Calculated band gap on the k-point mesh and formation energy of crystals of space group C2/c

I calculated band gap on the k-point mesh and formation energy for 9 crystals of space group C2/c with PBE+U, using VASP 6.6.1. The results are collected in the table below. Zero stands for any gap under 0.1 eV.

```
crystal,gap on the k-point mesh (eV),formation energy (eV/atom)
K2Fe3O4,1.3,-1.50
MnInCoO4,0.7,-1.78
Rb4Co2O5,1.8,-1.52
EuGdBr5,2.8,-2.28
CrAg2F5,1.6,-2.16
Gd2AlGe2,0.0,-0.71
Sr3Cr2IrO9,0.4,-2.46
SrNiSi2O6,4.5,-2.94
GdB3O6,5.3,-3.16
```

The largest band gap on the k-point mesh in the table belongs to GdB3O6 (5.3 eV), the smallest to Gd2AlGe2 (0.0 eV). In most cases a higher formation energy goes along with a smaller band gap on the k-point mesh. This does not hold for Rb4Co2O5 and Sr3Cr2IrO9. Although Rb4Co2O5 has the higher formation energy (-1.52 eV/atom against -2.46 eV/atom), its band gap on the k-point mesh of 1.8 eV is larger than that of Sr3Cr2IrO9, 0.4 eV.